Crystals that contain manganese and their calculated formation energy and net spin moment per atom

For 20 crystals that contain manganese, the following table gives the formation energy and net spin moment per atom as calculated with rVV10 in the unnamed plane-wave code.

| crystal | structure | formation energy (eV/atom) | net moment per atom (μB) |
|---|---|---|---|
| La2MgMnO6 | R-3 | -3.10 | 0.300 |
| La2MnCdO6 | R-3 | -2.68 | 0.300 |
| MgMnBr2Cl2 | C2/m | -1.53 | 0.833 |
| MnZnCl4 | C2/m | -1.25 | 0.833 |
| MnPbCl6 | Pmma | -0.95 | 0.484 |
| MnNiBr2Cl2 | C2/m | -0.91 | 1.167 |
| MnCoBr2Cl2 | C2/m | -0.88 | 1.324 |
| VMnP2S6 | C2 | -0.57 | 0.200 |
| Mn2SeS | P4mm | -0.55 | 0.000 |
| MnPS3 | C2/m | -0.47 | 1.000 |
| MnSbS3 | R-3 | -0.47 | 0.000 |
| MnPS4 | C2/m | -0.46 | 0.666 |
| TaMnTe2Se2 | P-6m2 | -0.39 | 0.452 |
| Mn2PCl | P3m1 | -0.24 | 0.066 |
| Mn2SbPSe6 | R3 | -0.21 | 0.800 |
| MnPSe3 | C2/m | -0.19 | 0.963 |
| MnFePBr | Pmm2 | -0.11 | 0.965 |
| Mn2AsBr | P3m1 | -0.10 | 0.001 |
| MnGeTe3 | R-3 | -0.07 | 0.683 |
| Mn2SbBr | P3m1 | 0.03 | 0.004 |

The table shows no clear relation between the formation energy and the net spin moment per atom.